**Calculated lattice parameter c, band gap and density for crystals of space group I-42d that contain phosphorus**

For 6 crystals of space group I-42d that contain phosphorus, the table reports the lattice parameter c, band gap and density, computed at the r2SCAN+D3(BJ) level in the unnamed code.

```
crystal    c (Å)  band gap (eV)  density (g/cm³)
CuPN2     7.6695            2.1             5.38
CdSnP2   11.5398            0.9             4.84
ZnGeP2   10.6776            1.4             4.24
BeSnP2   10.8142            1.2             4.03
GaAlP2   10.8887            1.9             3.27
MgGeP2   10.5465            1.7             3.04
```

A larger lattice parameter c goes, for most of the crystals, with a smaller band gap. GaAlP2 and ZnGeP2 run against the tendency: with a lattice parameter c of 10.8887 Å against 10.6776 Å, GaAlP2 has the larger lattice parameter c, whereas its band gap, 1.9 eV against 1.4 eV, is larger.

Within the table, the lattice parameter c is largest for CdSnP2, at 11.5398 Å, and smallest for CuPN2, at 7.6695 Å. A similar lattice parameter c does not imply a similar band gap: BeSnP2 (10.8142 Å, 1.2 eV) and GaAlP2 (10.8887 Å, 1.9 eV) are an example.